### Computed minimum direct gaps of crystals of space group Pmm2

We calculated minimum direct gaps for 10 crystals of space group Pmm2. The method was PBE+D3(BJ), and the program was Quantum ESPRESSO. The crystal structures were relaxed beforehand with PBEsol. The formula of each crystal fixes its mean atomic mass. The calculations play no part in it.

```
crystal     mean atomic mass (u)  minimum direct gap (eV)
Ca3SbP                        55                    0.406
B4PN3                         15                    0.409
Zn3CdTe3Se                    96                    1.018
SrCaPI                        71                    1.181
ZnHgPI                       106                    1.235
Al4As3P                       45                    1.410
Ca3AsP                        45                    1.449
MgCdSeS                       62                    1.686
Mg3CdTe3Se                    81                    1.724
Be3CdTe3Se                    75                    2.114
```

Between the mean atomic mass and the minimum direct gap, this table shows no clear connection. Averaged over the 4 crystals that contain selenium, the minimum direct gap is 1.635 eV. The remaining crystals give 1.015 eV. For the minimum direct gap, Ca3SbP marks the low end of the table and Be3CdTe3Se the high end.